This table covers 12 crystals of space group P4/mmm that contain oxygen. Its columns give the density of states near the Fermi level, volume per atom and density, computed with PBE using VASP. The mean atomic mass is given by the composition. The calculations do not produce it. Keep in mind that PBE tends to overestimate volumes a little. That makes the densities slightly too low. One caveat: these calculations say nothing about whether each crystal can be made. Some are only known on paper.

| crystal | DOS within 0.2 eV of the Fermi level (states/eV per atom) | mean atomic mass (u) | volume per atom (Å³) | density (g/cm³) |
|---|---|---|---|---|
| SnPbSeO2 | 0.12 | 87 | 18.93 | 7.7 |
| Sr2NbBiO6 | 0.13 | 57 | 15.57 | 6.1 |
| TaPb2SbO6 | 0.19 | 81 | 14.72 | 9.2 |
| Ca2LiGaO4 | 0.20 | 28 | 12.39 | 3.7 |
| YbLaTi2O6 | 0.26 | 50 | 11.91 | 7.0 |
| Ba2VSiO6 | 0.27 | 45 | 11.80 | 6.3 |
| KYNb2O6 | 0.31 | 41 | 13.04 | 5.2 |
| LuYTi2O6 | 0.38 | 46 | 11.62 | 6.5 |
| KNb2BiO6 | 0.43 | 53 | 13.35 | 6.6 |
| MgFeO2 | 0.45 | 28 | 10.25 | 4.5 |
| Ba2CrNiO6 | 0.60 | 48 | 13.08 | 6.1 |
| SrAl2PbO6 | 0.70 | 44 | 11.17 | 6.6 |

TaPb2SbO6 has the highest density here, 9.2 g/cm³. Ca2LiGaO4 has the lowest, 3.7 g/cm³. The mean atomic mass and the density tend to move together. A higher mean atomic mass usually comes with a higher density. There can be exceptions. Not every pair follows this. For Sr2NbBiO6, the mean atomic mass is 57 u, above the 44 u of SrAl2PbO6. But the density of Sr2NbBiO6 is 6.1 g/cm³, which is lower than the 6.6 g/cm³ of SrAl2PbO6. Sr2NbBiO6 is the less dense of the two. This is despite its heavier atoms. The whole reason is volume: 15.57 Å³ per atom for Sr2NbBiO6, 11.17 Å³ for SrAl2PbO6. Density is mean atomic mass over volume per atom. 3 of the crystals contain lead. Their average density comes to 7.8 g/cm³. The other crystals average 5.8 g/cm³.